**Maximum gap near the Fermi level, maximum shift of a host atom and maximum atomic spin moment for point defects in crystals that contain titanium**

The maximum gap near the Fermi level, maximum shift of a host atom and maximum atomic spin moment of 13 point defects in crystals that contain titanium were calculated with PBE in the unnamed plane-wave code and are listed below.

```
crystal	crystal structure	defect	max. gap near the Fermi level (eV)	max. shift of a host atom (Å)	max. spin moment of an atom (μB)
Ti2N2O	Cmc2_1	N interstitial, cell of 31 atoms	0.63	0.668	0.14
ZrTiN2O	Cc	N vacancy (site 1 of 2), cell of 29 atoms	0.95	0.288	0.22
TiO2	Pnnm	O vacancy, +1.5% biaxial strain in the (100) plane, cell of 47 atoms	1.98	0.360	0.23
NaSr2LaTi4O12	P-42m	Na-on-Ti antisite, cell of 40 atoms	2.01	0.229	0.27
Ba3HfTi2O9	Pmm2	Hf-on-Ba antisite (site 2 of 2), cell of 30 atoms	2.75	0.224	0.27
La2Ti2O7	Cmc2_1	F interstitial, cell of 45 atoms	2.18	0.870	0.44
Ba4Ti2PtO10	Cmce	Li interstitial, cell of 35 atoms	0.99	0.551	0.45
TiSn3O8	C222	F interstitial, cell of 37 atoms	1.61	0.635	0.57
TiSiO4	P2	Ti vacancy (site 2 of 2), cell of 35 atoms	2.79	0.441	0.74
TiVP4O14	P1	O interstitial, cell of 41 atoms	1.58	0.851	0.77
Ba2TiPbO6	P4mm	Ti vacancy, cell of 39 atoms	1.43	0.237	0.86
SrTiO3	cubic perovskite	O interstitial, cell of 41 atoms	1.16	0.309	1.09
Ti2MnNiO6	R3	Mn vacancy, cell of 39 atoms	0.48	0.200	3.60
```

Maximum gap near the Fermi level and maximum atomic spin moment appear unrelated in these data. Range of the maximum gap near the Fermi level: from 0.48 eV for the Mn vacancy in Ti2MnNiO6 to 2.79 eV for the Ti vacancy in TiSiO4.